Crystals of space group Cm that contain tin: volume per atom and band gap

Listed below are 14 crystals of space group Cm that contain tin with their volume per atom and band gap. The values were calculated in VASP 6.6.1 at the r2SCAN+rVV10 level. The column of mean atomic mass was derived from the formulas alone.

```
crystal      mean atomic mass (u)  volume per atom (Å³)  band gap (eV)
GeSn3Pb4                    157.2                36.336           0.00
Sn8Te5S3                    105.2                29.895           0.63
GeSnTe2                     111.6                29.642           0.50
Sn8TeSe7                    101.9                28.042           0.81
Sn8TeS7                      81.4                25.942           0.78
Sn2Se3S                      84.4                25.576           1.05
ZrSn2Se3S3                   73.5                24.867           0.62
HfSn2Se3S3                   83.2                24.642           0.68
Si3Ge3Sn2                    67.4                24.379           0.00
VSn2Se5S                     79.5                24.374           0.00
TiSn2Se3S3                   68.7                23.713           0.28
Mo2Sn2Se3S5                  68.9                22.783           0.00
V4GeSn3                      79.1                19.564           0.00
CdSn5O6                      66.8                16.873           0.40
```

The calculated volume per atom was largest for GeSn3Pb4 (36.336 Å³) and smallest for CdSn5O6 (16.873 Å³). In most cases, a larger volume per atom went with a higher mean atomic mass. The tendency did not hold for Si3Ge3Sn2 and V4GeSn3. Si3Ge3Sn2 had a volume per atom of 24.379 Å³ and a mean atomic mass of 67.4 u, while V4GeSn3 had 19.564 Å³ and 79.1 u, so the larger volume per atom came with the lower mean atomic mass. Another exception concerned ZrSn2Se3S3 and VSn2Se5S. Although ZrSn2Se3S3 had the larger volume per atom, at 24.867 Å³ against 24.374 Å³, its mean atomic mass was lower, at 73.5 u against 79.5 u for VSn2Se5S. Splitting the table into the 4 crystals that contain tellurium and the rest gave mean volumes per atom of 28.380 Å³ and 24.311 Å³. The volume per atom showed no steady trend down the group in the series TiSn2Se3S3 23.713 Å³, ZrSn2Se3S3 24.867 Å³, HfSn2Se3S3 24.642 Å³.